# Data brief on crystals of space group Fmmm that contain silicon: volume per atom and lattice parameter b

Below are the volume per atom and lattice parameter b of 12 crystals of space group Fmmm that contain silicon, each calculated with r2SCAN+SOC using the unnamed code.

\begin{tabular}{lrr}
\hline
crystal & volume per atom (Å³) & b (Å) \\
\hline
VW2Si6 & 13.15 & 7.788 \\
W2MoSi6 & 13.39 & 7.806 \\
TaW2Si6 & 13.75 & 7.902 \\
NbW2Si6 & 13.78 & 7.918 \\
TiMoSi & 14.77 & 8.296 \\
ZrMoSi & 16.36 & 8.396 \\
NbMoSi & 15.30 & 8.436 \\
HfMoSi & 16.10 & 8.442 \\
TaMoSi & 15.21 & 8.465 \\
TaNbSi & 16.15 & 8.734 \\
HfTaSi & 17.03 & 8.787 \\
ZrTaSi & 17.38 & 8.791 \\
\hline
\end{tabular}

The largest volume per atom in the table belongs to ZrTaSi, at 17.38 Å³, and the smallest to VW2Si6, at 13.15 Å³. Crystals with a larger lattice parameter b mostly have a larger volume per atom as well, though not in every case. Compare TaMoSi with ZrMoSi: TaMoSi has the larger lattice parameter b (8.465 Å versus 8.396 Å), but a volume per atom (15.21 Å³) that is smaller than that of ZrMoSi (16.36 Å³). Down the group, the volume per atom goes up and down rather than steadily: VW2Si6 13.15 Å³, NbW2Si6 13.78 Å³, TaW2Si6 13.75 Å³. The crystals that contain tungsten, 4 in number, average 13.52 Å³ in volume per atom, while the rest average 16.04 Å³.